The following table gives band gap, ionisation energy and electron affinity for 6 films that contain bromine. These are calculated values, obtained with SIESTA 5.4.2 at the WC level. Relaxed structures from PBEsol served as the starting point for these calculations.

```
crystal             crystal structure                               film  band gap (eV)  ionisation energy (eV)  electron affinity (eV)
CdSbS2Br(010)                    C2/m                              5.9 Å          1.004                     5.7                     4.7
Na3LiAgBr2Cl3(100)               Imm2                              7.9 Å          2.565                     5.3                     2.7
Mg3Br4F2(100)                  I4/mmm                              7.7 Å          4.155                     7.2                     3.1
CsSrBr3(001)                     Pnma                              8.1 Å          4.563                     6.0                     1.5
GaAgAsBr(010)                      Cc                              4.2 Å          2.232                     5.6                     3.4
SiGe2Br(001)                        –  10 Å, H-capped, Br at the surface          0.671                     5.1                     4.4
```

On the whole, crystals with a larger band gap also have a higher ionisation energy. Na3LiAgBr2Cl3(100) and CdSbS2Br(010) are an exception: the band gap of Na3LiAgBr2Cl3(100) is larger (2.565 eV against 1.004 eV), but its ionisation energy of 5.3 eV is lower than that of CdSbS2Br(010) (5.7 eV). For ionisation energy, the extremes are Mg3Br4F2(100) at 7.2 eV and SiGe2Br(001) at 5.1 eV, the former being the highest and the latter the lowest in the table.